### Calculated band gap and formation energy in crystals of space group Imma that contain cadmium

Here 8 crystals of space group Imma that contain cadmium are listed with band gap and formation energy. These values were calculated in Quantum ESPRESSO with PBEsol. Unlike the other columns, the mean atomic mass follows directly from the formula. Band gaps from PBEsol are typically too small compared with measurement.

<table>
<tr><th>crystal</th><th>band gap (eV)</th><th>formation energy (eV/atom)</th><th>mean atomic mass (u)</th></tr>
<tr><td>HfZnCd</td><td>0.00</td><td>−0.043</td><td>118.76</td></tr>
<tr><td>CdPbTe2</td><td>0.00</td><td>−0.297</td><td>143.70</td></tr>
<tr><td>CdNiO4</td><td>0.00</td><td>−0.582</td><td>39.18</td></tr>
<tr><td>Cd2SnO4</td><td>0.22</td><td>−1.372</td><td>58.22</td></tr>
<tr><td>MnCdGeO4</td><td>0.28</td><td>−1.388</td><td>43.42</td></tr>
<tr><td>Cd2SiO4</td><td>0.57</td><td>−1.698</td><td>45.27</td></tr>
<tr><td>Al2CdS2O2</td><td>1.06</td><td>−1.570</td><td>37.50</td></tr>
<tr><td>CdAl2O4</td><td>2.09</td><td>−2.335</td><td>32.91</td></tr>
</table>

A larger band gap mostly goes with a lower formation energy. This is a tendency, not a strict rule. Compare Al2CdS2O2 with Cd2SiO4. The band gap of Al2CdS2O2 is larger: 1.06 eV against 0.57 eV. The formation energy of Al2CdS2O2 is higher: −1.570 eV/atom against −1.698 eV/atom.